Outward shift of the neighbours and maximum shift of a host atom of point defects in crystals that contain hafnium

Calculated outward shift of the neighbours and maximum shift of a host atom for 9 point defects in crystals that contain hafnium follow. Method: PBEsol, program: Quantum ESPRESSO.

```
crystal,crystal structure,defect,mean outward shift of neighbours (Å),max. shift of a host atom (Å)
HfVN2,P-6m2,"V vacancy, +2.4% biaxial strain in the (0001) plane, cell of 35 atoms",0.1,0.17
Zr3HfN4,R-3m,"Hf vacancy, cell of 31 atoms",0.1,0.11
Hf3InN4,Pm-3m,"Hf vacancy, cell of 31 atoms",0.1,0.16
Hf2Ta3C5,C2/m,"Ta vacancy (site 2 of 2), cell of 29 atoms",0.1,0.15
ZrHfN2,P4/mmm,"N vacancy (next to 4 Hf and 2 Zr), cell of 31 atoms",0.0,0.04
ZrHf3O8,P-4m2,"Zr-on-Hf antisite (site 1 of 2), cell of 48 atoms",0.0,0.01
HfTi3Ni4Si4,P-43m,"Ni-on-Ti antisite, cell of 24 atoms",0.0,0.03
Sr2ZrHfO6,Pmna,"Hf-on-Zr antisite, cell of 40 atoms",0.0,0.02
Hf2TiS6,–,"Hf vacancy, sheet, cell of 35 atoms",0.0,0.10
```

- The V vacancy in HfVN2 has the largest maximum shift of a host atom, 0.17 Å. The Zr-on-Hf antisite in ZrHf3O8 has the smallest, 0.01 Å.
- Maximum shift of a host atom and outward shift of the neighbours tend to rise together: where maximum shift of a host atom is larger, outward shift of the neighbours is usually larger.
- The 4 crystals that contain zirconium have a mean maximum shift of a host atom of 0.04 Å. The others average 0.12 Å.